For 13 oxygen-doped crystals, MACE 0.3.16 calculations at the MACE-MPA-0 level give the change in volume per atom, substitution energy and distance to the site's neighbours shown below.

| crystal | crystal structure | defect | change in volume (%) | substitution energy (eV) | mean distance to neighbours (Å) |
|---|---|---|---|---|---|
| Ca2InN | Cmcm | O-doped, cell of 32 atoms | -0.6 | -4.202 | 2.4505 |
| Zr2CN | P4/mmm | O-doped, cell of 32 atoms | 0.1 | -1.959 | 2.3814 |
| ScTaC2 | R-3m | O-doped, cell of 28 atoms | -0.2 | -3.761 | 2.3270 |
| ZrTiN2 | P4/mmm | O-doped, cell of 32 atoms | 0.1 | -1.741 | 2.3138 |
| Sc3GeN2 | P6_3/mmc | O-doped, cell of 36 atoms | -0.2 | -2.208 | 2.2793 |
| InN | wurtzite | O-doped, cell of 36 atoms | 0.3 | -2.744 | 2.2785 |
| TaNbN2 | Pmm2 | O-doped, cell of 24 atoms | 0.2 | -0.460 | 2.2690 |
| Ta2NbN3 | P-6m2 | O-doped, cell of 24 atoms | 0.2 | -0.363 | 2.2561 |
| Al2InN3 | P6_3mc | O-doped, cell of 36 atoms | 0.3 | -2.777 | 2.1105 |
| Li5NCl2 | R-3m | O-doped, cell of 32 atoms | -1.2 | -3.586 | 2.1052 |
| ZnSiN2 | P3m1 | O-doped, cell of 36 atoms | 1.4 | -0.639 | 2.0890 |
| AlN | zinc blende | O-doped, cell of 54 atoms | 0.6 | -2.114 | 1.9898 |
| Si3Sn3N8 | P-6 | O-doped, cell of 28 atoms | 1.0 | -2.458 | 1.8105 |

Crystals with a larger change in volume per atom mostly have a smaller distance to the site's neighbours. Compare O-doped Zr2CN with O-doped Li5NCl2. With 0.1 %, O-doped Zr2CN has the larger change in volume per atom (against -1.2 %), yet its distance to the site's neighbours of 2.3814 Å is larger than the 2.1052 Å of O-doped Li5NCl2. Of all entries, O-doped Ca2InN has the largest distance to the site's neighbours (2.4505 Å) and O-doped Si3Sn3N8 the smallest (1.8105 Å).

Defect energies are for neutral defects, with atoms exchanged with the pure elements.